**Formation energy and maximum atomic spin moment computed for crystals that contain gadolinium**

Below you will find 15 crystals that contain gadolinium, each with its formation energy and maximum atomic spin moment as calculated in VASP 6.6.1 with PBE+U.

| crystal | formation energy (eV/atom) | max. spin moment of an atom (μB) |
|---|---|---|
| Gd3NiGe2 (Pnma) | -0.757 | 7.01 |
| GdRh6Si4 (P-6m2) | -0.983 | 6.89 |
| Gd2MgPtO6 (P2_1/c) | -2.893 | 6.84 |
| Gd2Tl15Ge2 (R-3m) | 0.097 | 7.04 |
| GdMn5P3 (Cmcm) | -0.662 | 6.92 |
| Gd2Mn12As3P4 (P-6) | -0.542 | 6.96 |
| Gd2Rh3Si5 (Ibam) | -0.954 | 6.90 |
| SrGdAgGe3 (Fddd) | -0.505 | 6.95 |
| Gd4Se3NCl3 (P6_3mc) | -2.309 | 6.87 |
| RbK2GdS3 (P2_13) | -1.558 | 6.88 |
| Gd2Ge2Pb (P4/mbm) | -0.643 | 6.96 |
| Ba2GdMoO6 (P-1) | -3.075 | 6.83 |
| Sr3Gd2Mg2Sb6 (Pbam) | -0.821 | 6.92 |
| GdGaNi2Si2 (Cmcm) | -0.574 | 6.97 |
| GdAg3Si2 (Imma) | -0.098 | 6.98 |

The maximum atomic spin moment is largest for Gd2Tl15Ge2 (7.04 μB) and smallest for Ba2GdMoO6 (6.83 μB). As a rough guide, the crystals whose maximum atomic spin moment is larger are mostly also the ones whose formation energy is higher. Compare Gd3NiGe2 with SrGdAgGe3: the maximum atomic spin moment is 7.01 μB for Gd3NiGe2 and 6.95 μB for SrGdAgGe3, so Gd3NiGe2 has the larger maximum atomic spin moment. Even so, its formation energy of -0.757 eV/atom is lower than the -0.505 eV/atom of SrGdAgGe3. If you separate out the 4 crystals that contain germanium, their mean maximum atomic spin moment is 6.99 μB, compared with 6.91 μB for the rest.